Calculated density of states near the Fermi level and net spin moment per atom for crystals that contain iron

The table lists density of states near the Fermi level and net spin moment per atom for 20 crystals that contain iron, calculated with PBEsol in FLEUR. The structures used here were relaxed with PBE in advance.

\begin{tabular}{lrr}
\hline
crystal & DOS within 0.2 eV of the Fermi level (states/eV per atom) & net moment per atom (μB) \\
\hline
FePd (CsCl type) & 1.51 & 1.7 \\
MnFeCo5Pt (Pmmm) & 1.25 & 1.8 \\
FeNi4Pd2Pt (P4mm) & 1.24 & 0.8 \\
Fe3Pd (Cu3Au type) & 1.13 & 2.1 \\
FeCo (Cmme) & 1.07 & 2.1 \\
Fe4NiPtIr2 (C2/m) & 1.07 & 1.4 \\
Fe3Co2Ni (Cmmm) & 1.04 & 2.1 \\
Fe6NiCu (P4/mmm) & 0.95 & 2.0 \\
MnFe2CoPt2 (P2/m) & 0.93 & 2.0 \\
Fe4Pd (R-3m) & 0.92 & 2.2 \\
MnFeNi2 (Pmmm) & 0.91 & 1.9 \\
Fe4Co2NiPt (C2/m) & 0.89 & 1.8 \\
Mn2FeSiC (P4/mmm) & 0.83 & 0.4 \\
Fe2Sb (P4/nmm) & 0.82 & 1.6 \\
TiFe2BiO6 (R3) & 0.79 & 0.0 \\
MnFe4Ni3Pd2 (P4mm) & 0.79 & 1.7 \\
MnFePd6 (P4/mmm) & 0.76 & 1.1 \\
MnFeNi4Pt2 (C2/m) & 0.73 & 1.2 \\
FeCo (CsCl type) & 0.71 & 2.3 \\
Fe2PdPt (Pmmm) & 0.69 & 1.7 \\
\hline
\end{tabular}

The density of states near the Fermi level is highest for FePd (1.51 states/eV per atom) and lowest for Fe2PdPt (0.69 states/eV per atom). No clear link between net spin moment per atom and density of states near the Fermi level appears in these data. Calculations of this kind cannot tell whether each crystal can be made, and some of them exist only on paper.